Crystals of four elements and their minimum optical phonon frequency, elastic constant C13, shear modulus and elastic constant C12

The table below lists 11 crystals of four elements with their minimum optical phonon frequency, elastic constant C13, shear modulus and elastic constant C12. All values were calculated with PET-OMat-S in UPET.

```
crystal             min. optical phonon at Γ (cm⁻¹)  C13 (GPa)  shear modulus (GPa)  C12 (GPa)
Cs2BaHfS4 (P-3m1)                                22         11                12.03         24
Ta3Si3Ge5C (P3m1)                                30         90                16.95         67
AlPd6BBi (P-6)                                   56        120                30.03        119
Ba2Zr2Ge3O12 (R-3)                               70         58                43.15        127
ZrNb5CN5 (P3m1)                                  79        172               155.03        198
Ba2FeNiO6 (P4/mmm)                               96         69                57.11         74
LaNiPtSi2 (I4mm)                                101         98                42.08         68
Ba2VRuO6 (P4/mmm)                               101         98                88.42        112
Hf2NbCN2 (P-3m1)                                106        175               152.41        144
Li2MnCoAs2 (P-4m2)                              118         32                34.19         44
TiNbMn2O6 (R3)                                  130        107                41.40        136
```

- Crystals with a higher shear modulus tend to have a higher elastic constant C12 as well, though not in every case.
- Compare Ba2FeNiO6 with TiNbMn2O6: Ba2FeNiO6 has a higher shear modulus (57.11 GPa versus 41.40 GPa), and still its elastic constant C12 of 74 GPa is lower than the 136 GPa of TiNbMn2O6.
- The 3 crystals that contain niobium have a mean shear modulus of 116.28 GPa. For the others the mean is 40.49 GPa.
- Among these crystals, ZrNb5CN5 has the highest shear modulus (155.03 GPa) and Cs2BaHfS4 the lowest (12.03 GPa).

Some of these crystals exist only on paper, and calculations of this kind do not show whether they can be made.